Let's start with the table. It holds the change in volume per atom and substitution energy of 10 magnesium-doped crystals, all computed with MACE-MPA-0 in MACE.

```
crystal     crystal structure                      defect  change in volume (%)  substitution energy (eV)
NaBiO3                    R-3  Mg-doped, cell of 30 atoms                 -3.14                     -2.46
SrTiO3       cubic perovskite  Mg-doped, cell of 35 atoms                 -1.05                      3.24
CdS                  wurtzite  Mg-doped, cell of 36 atoms                 -0.69                     -1.54
Al3In2AsP4                R3m  Mg-doped, cell of 40 atoms                 -0.55                     -0.59
TiO2                 I4_1/amd  Mg-doped, cell of 30 atoms                 -0.40                      4.23
Cu5Au2Pd               P4/mmm  Mg-doped, cell of 32 atoms                 -0.25                     -0.71
TiTaMo6                P4/mmm  Mg-doped, cell of 32 atoms                  0.20                      1.92
LiPt2             cubic Laves  Mg-doped, cell of 24 atoms                  0.50                     -0.50
Ga3InO6                    R3  Mg-doped, cell of 40 atoms                  0.59                     -0.94
Bi3SbSe3               P2_1/m  Mg-doped, cell of 28 atoms                  3.31                     -1.32
```

Of all the crystals here, Mg-doped TiO2 has the highest substitution energy, at 4.23 eV, and Mg-doped NaBiO3 has the lowest, at -2.46 eV. If you look for a relation between the substitution energy and the change in volume per atom here, you won't find a clear one. The 3 crystals that contain titanium have a mean substitution energy of 3.13 eV. For the rest, the mean is -1.15 eV.

These defect energies are for neutral defects, with atoms exchanged with the pure elements.